**Films with (110) faces: electron affinity, ionisation energy and band gap**

With HSEsol in VASP 6.6.1, the electron affinity, ionisation energy and band gap were calculated for 8 films with (110) faces. The table collects the results. Before these calculations, the crystal structures had been relaxed with PBE.

```
crystal         crystal structure                    film  electron affinity (eV)  ionisation energy (eV)  band gap (eV)
SiO2(110)                  C222_1                   4.4 Å                    2.44                     9.7            7.3
InCuSe2(110)                I-42d                   4.1 Å                    3.96                     6.0            2.0
ScAlN2(110)                P4/mmm                   4.3 Å                    2.19                     4.3            2.1
InAs(110)             zinc blende                   6.6 Å                    4.29                     5.4            1.1
Zr2Sn3O10(110)                  –  7 Å, Zr at the surface                    3.79                     7.1            3.3
CsH(110)                CsCl type                  10.9 Å                    0.76                     3.5            2.7
BSb(110)              zinc blende                   7.5 Å                    4.35                     5.3            0.9
HgTe(110)             zinc blende                   7.1 Å                    4.19                     5.5            1.3
```

At the top end of the band gap range stands SiO2(110) with 7.3 eV. The bottom end is BSb(110) with 0.9 eV. Sorting by electron affinity brings out a trend: the band gap is mostly smaller where the electron affinity is larger, even if not in every case. Not every pair follows this. SiO2(110) has a larger electron affinity than CsH(110), 2.44 eV against 0.76 eV, yet its band gap is larger: 7.3 eV against 2.7 eV.